## Calculated band gap and effective electron mass of crystals that contain sulfur

Calculations with LDA, carried out in FLEUR MaX-R8.1, give the band gap and effective electron mass of the 6 crystals that contain sulfur listed below. The crystal structures had been relaxed beforehand with PBE+D3(BJ). As for the mean atomic mass, it follows from the formula rather than from the calculations.

| crystal | structure | mean atomic mass (u) | band gap (eV) | electron mass (mₑ) |
|---|---|---|---|---|
| Na4SrS2F2 | P4/mmm | 31 | 1.536 | 0.5 |
| SiSeS | P3m1 | 46 | 0.483 | 0.3 |
| Sn3Se5S | P3m1 | 87 | 0.321 | 0.3 |
| Bi4TeSeS4 | Cm | 117 | 0.310 | 0.2 |
| Hf2Sn2SeS7 | P3m1 | 75 | 0.350 | 0.4 |
| Al2SeS | R3m | 41 | 1.156 | 0.4 |

With 1.536 eV, Na4SrS2F2 shows the largest band gap of the set, whereas Bi4TeSeS4, at 0.310 eV, shows the smallest band gap. Without exception, ranking these crystals by band gap gives the opposite sequence to ranking them by mean atomic mass.